Here we collect 12 tellurium-doped crystals. For each, the change in volume per atom and distance to the site's neighbours were calculated with PBE, using the unnamed code.

\begin{tabular}{lrrrr}
\hline
crystal & crystal structure & defect & change in volume (\%) & mean distance to neighbours (Å) \\
\hline
BaSrCa2N2Cl2 & R3m & Te-doped, cell of 32 atoms & 2.4 & 3.1308 \\
AlIn4Sb3N2 & R3m & Te-doped, cell of 30 atoms & 0.8 & 2.8933 \\
AlInBiP & Pm & Te-doped, cell of 32 atoms & 0.1 & 2.8850 \\
SrAuAs & Cmcm & Te-doped, +3\% biaxial strain in the (10-10) plane, cell of 24 atoms & 0.9 & 2.8718 \\
Cs2SnI6 & Fm-3m & Te-doped, cell of 36 atoms & -1.4 & 2.8539 \\
Al5GaAs2P4 & Cm & Te-doped, cell of 36 atoms & 2.5 & 2.8297 \\
CdSe & wurtzite & Te-doped, cell of 36 atoms & 1.1 & 2.8223 \\
Al5BiSb4 & I-4m2 & Te-doped, cell of 50 atoms & 0.6 & 2.7913 \\
AgI & I-4m2 & Te-doped, +3\% biaxial strain in the (001) plane, cell of 32 atoms & -0.8 & 2.7142 \\
Al3As2P & Imm2 & Te-doped, cell of 30 atoms & 1.2 & 2.7113 \\
Cs2PtCl6 & Fm-3m & Te-doped, cell of 36 atoms & 0.8 & 2.6350 \\
CsCu2I3 & Cmcm & Te-doped, cell of 24 atoms & -0.1 & 2.4652 \\
\hline
\end{tabular}

Te-doped Al5GaAs2P4 has the largest change in volume per atom of the table, 2.5 %. At the other end is Te-doped Cs2SnI6, with −1.4 %. Knowing the change in volume per atom of a crystal here tells us little about its distance to the site's neighbours. For the 3 crystals that contain iodine, the mean change in volume per atom comes to −0.8 %. The remaining crystals average 1.2 %.